Calculations with PBEsol+DMFT in w2dynamics 1.1.5 on the bands of Quantum ESPRESSO 7.5 were carried out for 12 crystals that contain manganese. The resulting maximum instantaneous d-shell moment and maximum lasting d-shell moment are summarized in the table. The crystal structures had previously been relaxed with PBEsol. The DMFT results are for the paramagnetic state at 600 K. The mean atomic mass is not a result of the calculations but follows directly from the chemical formula. Calculations of this kind do not show whether all of these crystals can be made, and some of them exist only on paper.

| crystal | max. instantaneous moment of a d shell (μB) | mean atomic mass (u) | max. lasting moment of a d shell (μB) |
|---|---|---|---|
| Mn2SiGe (P2_1) | 2.1 | 52.65 | 0.860 |
| Mn12Al3Ga (Im-3m) | 2.6 | 50.62 | 1.859 |
| Mn4Al5Ni (P4/mmm) | 2.8 | 41.34 | 2.255 |
| MnZn2 (P4/mmm) | 3.0 | 61.90 | 2.724 |
| Mn3Fe6Si2Ge (Immm) | 3.1 | 52.39 | 2.717 |
| Mn3Ga4 (Immm) | 3.3 | 63.39 | 2.977 |
| Mn3P4 (Immm) | 3.6 | 41.24 | 3.491 |
| MnCu5 (Cmmm) | 3.7 | 62.11 | 3.530 |
| Mn3N2 (I4/mmm) | 3.9 | 38.57 | 3.714 |
| MnAu5 (Cmmm) | 4.0 | 173.30 | 3.897 |
| MnIn2AgSe4 (I-42m) | 4.3 | 88.54 | 4.191 |
| MnGaInTe4 (I-4) | 4.8 | 107.13 | 4.760 |

The largest maximum instantaneous d-shell moment in the table is found for MnGaInTe4 (4.8 μB), and the smallest maximum instantaneous d-shell moment for Mn2SiGe (2.1 μB). A broad positive relation between maximum lasting d-shell moment and maximum instantaneous d-shell moment is seen: the crystals with a larger maximum lasting d-shell moment mostly show a larger maximum instantaneous d-shell moment. One deviation is seen for MnZn2 compared with Mn3Fe6Si2Ge: the maximum lasting d-shell moment is larger for MnZn2 (2.724 μB) than for Mn3Fe6Si2Ge (2.717 μB), whereas the maximum instantaneous d-shell moment of MnZn2 (3.0 μB) is smaller than that of Mn3Fe6Si2Ge (3.1 μB).